We computed static permittivity and band gap with PBE in VASP for 9 crystals that contain calcium, and the table gives the results. Band gaps calculated with PBE are usually smaller than measured ones. Whether all of these crystals can be made is not something these calculations show. A few of them exist only on paper.

```
crystal,static relative permittivity,band gap (eV)
Ca3MgF8 (Immm),7,6.63
K2CaC2O6 (R-3m),8,4.35
CaWO4 (I4_1/amd),9,4.33
CaSnB2O6 (R-3),9,3.69
CaCdAsBr (Pmm2),10,1.07
CaSeO4 (I4_1/a),11,3.25
CaBe2As2 (P-3m1),16,0.66
CaTiO3 (R-3),20,3.64
Ca2MgMoO6 (I4/m),44,2.37
```

For the band gap, the extremes are Ca3MgF8 (6.63 eV) and CaBe2As2 (0.66 eV). As a rule, crystals with a larger band gap here have a lower static permittivity, though not every pair follows it. The tendency does not hold for CaTiO3 and CaCdAsBr. The band gap is 3.64 eV for CaTiO3 and 1.07 eV for CaCdAsBr, while the static permittivity is 20 and 10 respectively, so the static permittivity of CaTiO3 is higher.